The following table holds calculated values of the band gap, density and volume per atom for 7 crystals that contain oxygen. The calculations were done with PBEsol in the unnamed plane-wave code. The mean atomic mass is not a result of the calculations but follows directly from the formula. Band gaps calculated with PBEsol are usually smaller than measured ones.

```
crystal,band gap (eV),mean atomic mass (u),density (g/cm³),volume per atom (Å³)
Al2O3 (P-3m1),2.4,20.39,2.7,12.3
ZnGeO3 (R-3),2.4,37.20,6.2,9.9
TiO2 (I4_1/amd),2.1,26.62,3.9,11.4
NiO2 (P-3m1),1.0,30.23,4.9,10.3
Zr6O11 (Pmm2),0.3,42.55,6.1,11.6
Hf3SiO8 (Pm-3m),0.0,57.63,9.5,10.1
NiO (P4_2/mnm),0.0,37.35,5.7,10.8
```

Where the band gap is larger, the mean atomic mass is mostly lower. An exception is seen with ZnGeO3 and TiO2: ZnGeO3 has the larger band gap (2.4 eV against 2.1 eV), yet its mean atomic mass (37.20 u) is higher than that of TiO2 (26.62 u).